Calculated Fermi velocity, net spin moment per atom and degree of spin polarisation near the Fermi level for crystals that contain chromium

We calculated Fermi velocity, net spin moment per atom and degree of spin polarisation near the Fermi level for 7 crystals that contain chromium. The method was MS2 and the program was VASP 6.6.1. The results are collected in the table below. These results rest on structures relaxed with PBEsol, which is another method than the one used here. Unlike the other columns, the mean atomic mass was not computed. It is simply read off from the formula.

| crystal | mean Fermi velocity (×10⁵ m/s) | net moment per atom (μB) | degree of spin polarisation (%) | mean atomic mass (u) |
|---|---|---|---|---|
| CrN (rock salt) | 2.35 | 1.4 | 74 | 33 |
| MnCrSeS (P3m1) | 2.68 | 1.7 | 91 | 54 |
| CrTe (NiAs type) | 3.87 | 1.8 | 41 | 90 |
| HfCrCN (R3m) | 4.29 | 0.7 | 52 | 64 |
| ZnCrFeHg (P4mm) | 4.40 | 1.4 | 25 | 93 |
| ZrCrN2 (P-6m2) | 4.89 | 0.7 | 14 | 43 |
| ZrCrN2 (P-3m1) | 5.34 | 0.6 | 19 | 43 |

The degree of spin polarisation near the Fermi level and the Fermi velocity tend to move in opposite directions. A crystal with a higher degree of spin polarisation near the Fermi level usually has a lower Fermi velocity. The tendency does not hold everywhere. Take MnCrSeS and CrN. The degree of spin polarisation near the Fermi level of MnCrSeS is 91 % and that of CrN is 74 %, so MnCrSeS has the higher degree of spin polarisation near the Fermi level. Even so, the Fermi velocity of MnCrSeS is higher than that of CrN, 2.68 ×10⁵ m/s compared with 2.35 ×10⁵ m/s. For the Fermi velocity, the two ends of the range are ZrCrN2 (P-3m1) and CrN. ZrCrN2 (P-3m1) sits at the top with 5.34 ×10⁵ m/s, and CrN sits at the bottom with 2.35 ×10⁵ m/s.